### Calculated shear modulus, longitudinal speed of sound and lattice parameter a of crystals with the rock-salt structure

The following table holds calculated values. It gives the shear modulus, longitudinal speed of sound and lattice parameter a for 9 crystals with the rock-salt structure. The calculations used PET-OMAD-S in UPET 0.3.1.

| crystal | shear modulus (GPa) | longitudinal speed of sound (km/s) | a (Å) |
|---|---|---|---|
| TiP | 75.4 | 7.50 | 4.929 |
| TaB | 172.1 | 5.94 | 4.569 |
| TiAs | 64.8 | 5.85 | 5.122 |
| NaH | 18.2 | 5.68 | 4.796 |
| KH | 10.8 | 4.34 | 5.607 |
| HfAs | 53.9 | 4.33 | 5.358 |
| RbF | 14.9 | 3.51 | 5.612 |
| HgTe | 16.3 | 2.64 | 5.999 |
| CsH | 6.6 | 2.23 | 6.253 |

The table shows a tendency. The shear modulus mostly grows with the longitudinal speed of sound. Compare KH with HgTe. The longitudinal speed of sound is higher for KH (4.34 km/s against 2.64 km/s). The shear modulus is lower for KH (10.8 GPa against 16.3 GPa). This runs against the tendency.